Computed mean nearest-neighbour distance and bulk modulus of crystals of space group Fm-3m

The table covers 9 crystals of space group Fm-3m. Their mean nearest-neighbour distance and bulk modulus were not measured but calculated, using WC as implemented in SIESTA.

| crystal | mean nearest-neighbour distance (Å) | bulk modulus (GPa) |
|---|---|---|
| KLaTi2O6 | 2.10 | 196.88 |
| TiCu3 | 2.52 | 168.72 |
| Ba2ZrSnO6 | 2.26 | 153.72 |
| Ba2TiPbO6 | 2.17 | 150.05 |
| K2TaBiO6 | 2.17 | 130.57 |
| Ca6SbAsN2 | 2.58 | 64.87 |
| Ca6Sb2AsN | 2.66 | 48.60 |
| Cs2AgAsBr6 | 2.91 | 30.19 |
| Cs2PdI6 | 2.98 | 15.74 |

Of all entries, Cs2PdI6 had the largest mean nearest-neighbour distance, at 2.98 Å, and KLaTi2O6 the smallest, at 2.10 Å. Where the bulk modulus was higher, the mean nearest-neighbour distance was mostly smaller. An example that did not follow was TiCu3 against K2TaBiO6. The bulk modulus was 168.72 GPa for TiCu3 and 130.57 GPa for K2TaBiO6, yet the mean nearest-neighbour distance of TiCu3 (2.52 Å) was larger than that of K2TaBiO6 (2.17 Å). Some of the crystals listed here exist only on paper. The calculations did not establish whether each of them can be made.